The table lists the minimum direct gaps of 6 crystals of space group Pm, as calculated with GLLB-SC in GPAW 26.7.0. All structures had been relaxed with PBE before the values were calculated. The mean atomic mass is not a calculated result but follows from the formula.

| crystal | mean atomic mass (u) | minimum direct gap (eV) |
|---|---|---|
| MgZn2CdSe4 | 72.9 | 2.15 |
| ScGa2BAs4 | 61.9 | 0.59 |
| ScGa2BP4 | 39.9 | 1.53 |
| MgZn7O8 | 38.1 | 2.65 |
| SiGe5N8 | 35.9 | 3.83 |
| ScGa2BN4 | 31.4 | 3.57 |

A minimum direct gap of 3.83 eV is calculated for SiGe5N8, the largest value in the table. The smallest, 0.59 eV, belongs to ScGa2BAs4. Where the minimum direct gap is larger, the mean atomic mass is usually lower.

MgZn2CdSe4 does not follow this tendency. Compared with ScGa2BAs4, it has the larger minimum direct gap (2.15 eV against 0.59 eV), but the higher mean atomic mass (72.9 u against 61.9 u). In the series ScGa2BN4 3.57 eV, ScGa2BP4 1.53 eV, ScGa2BAs4 0.59 eV, one element moves down its group at each step, and the minimum direct gap falls each time.

No statement on whether these crystals can be made is implied by the calculations. Some of them have not been made and exist only on paper.